Calculated densities of states near the Fermi level for crystals that contain arsenic

Here are 18 crystals that contain arsenic with their densities of states near the Fermi level, calculated with LDA using GPAW 26.7.0. For the geometries, I used structures relaxed with PBE. Keep in mind that the mean atomic mass comes from the formula, not from the calculations.

```
crystal            mean atomic mass (u)  DOS within 0.2 eV of the Fermi level (states/eV per atom)
MgIrAs2 (R3m)                     91.59                                                       0.54
Cu2As (P4/nmm)                    67.34                                                       0.36
AlGa3Sb3As (P3m1)                 84.54                                                       0.04
Au3AsSe4 (I-42m)                 122.71                                                       0.52
In3BiAs3P (Amm2)                 101.15                                                       0.25
TiAlPdAs (Pmn2_1)                 64.05                                                       0.65
Zn2CdAsP (P4mm)                   69.81                                                       0.25
BaNi2As2 (I4/mmm)                 80.91                                                       0.77
Nb5As4 (I4/m)                     84.91                                                       0.43
ZrCuSiAs (P4/nmm)                 64.44                                                       0.18
CoNiAs2 (Pnnm)                    66.87                                                       0.71
NiAs (NiAs type)                  66.81                                                       0.60
Co2Cu2SbAs (P4mm)                 73.61                                                       0.82
Cs2ZrAsP (Immm)                   92.59                                                       1.12
Cu2PbAsP (P4mm)                   88.04                                                       0.36
Cu3AsSe4 (I-42m)                  72.68                                                       0.40
Y2GaPb2As (Amm2)                 122.81                                                       0.43
GaInSbAs (P3m1)                   95.31                                                       0.13
```

- Of all the crystals here, Cs2ZrAsP has the highest density of states near the Fermi level (1.12 states/eV per atom) and AlGa3Sb3As the lowest (0.04 states/eV per atom).
- Between the mean atomic mass and the density of states near the Fermi level there is no clear connection in these results.
- A mean density of states near the Fermi level of 0.20 states/eV per atom holds for the 3 crystals that contain gallium, compared with 0.53 states/eV per atom for the others.
- For MgIrAs2 and Cs2ZrAsP, a similar mean atomic mass (91.59 u, 92.59 u) goes with a clearly different density of states near the Fermi level (0.54 states/eV per atom, 1.12 states/eV per atom).